**Computed bulk modulus and elastic constant C33, crystals that contain oxygen**

The table lists the bulk modulus and elastic constant C33 of 13 crystals that contain oxygen, calculated with optB88-vdW in SIESTA.

| crystal | bulk modulus (GPa) | C33 (GPa) |
|---|---|---|
| PbO (P4/nmm) | 29 | 21 |
| Li5AgSO2 (P4/mmm) | 51 | 102 |
| K2SrSb2O7 (I4/mmm) | 88 | 142 |
| SrZnO2 (P4/mmm) | 104 | 164 |
| WMoO4 (P-6m2) | 120 | 81 |
| Mg3ZnO4 (R-3m) | 151 | 313 |
| NaNbO2 (P6_3/mmc) | 154 | 257 |
| ZrO2 (P4_2/nmc) | 174 | 277 |
| HfO2 (P4_2/nmc) | 186 | 292 |
| GeO2 (P4_2/mnm) | 189 | 453 |
| TiO2 (P4_2/mnm) | 219 | 477 |
| ReTcO6 (P4/mmm) | 230 | 603 |
| IrO2 (rutile) | 276 | 620 |

IrO2 has the highest bulk modulus in the table, 276 GPa. PbO has the lowest bulk modulus, 29 GPa. As a tendency, the elastic constant C33 is higher where the bulk modulus is higher. WMoO4 breaks this tendency: its bulk modulus is higher than that of K2SrSb2O7 (120 GPa against 88 GPa), yet its elastic constant C33 is lower (81 GPa against 142 GPa).